The values of band gaps in this table are calculated, not measured. They come from LDA runs in GPAW for 15 crystals that contain cadmium. Structures were relaxed beforehand with PBEsol. The column of mean atomic mass comes from the formula, not from the calculations. Measured band gaps are usually larger than those from LDA.

| crystal | band gap (eV) | mean atomic mass (u) |
|---|---|---|
| CdTe (zinc blende) | 0.54 | 120 |
| MgZn2CdSe4 (Cm) | 1.08 | 73 |
| CdS (P6_3mc) | 0.88 | 72 |
| ZnCd3Te4 (Cm) | 0.57 | 114 |
| Cd2Hg6Te6SeS (R3m) | 0.00 | 144 |
| MnCdCoSi (P4mm) | 0.00 | 64 |
| CaCdC2O6 (R-3) | 3.45 | 27 |
| Cd3TeSeS (P3m1) | 0.00 | 96 |
| Al2CdS4 (I-4) | 2.70 | 42 |
| Y2Cd3Pb3 (P-6m2) | 0.00 | 142 |
| Mg3Cd3SeS5 (P3m1) | 1.46 | 54 |
| BeCd2PbSe4 (Pmm2) | 0.59 | 95 |
| HgCdSe2 (P3m1) | 0.00 | 118 |
| CdSnO3 (Pnma) | 0.82 | 56 |
| Zn3CdS4 (P-43m) | 1.59 | 55 |

In this table, the band gap tends to be smaller where the mean atomic mass is higher. ZnCd3Te4 has a higher mean atomic mass than MnCdCoSi, at 114 u against 64 u. Yet its band gap is larger, at 0.57 eV against 0.00 eV.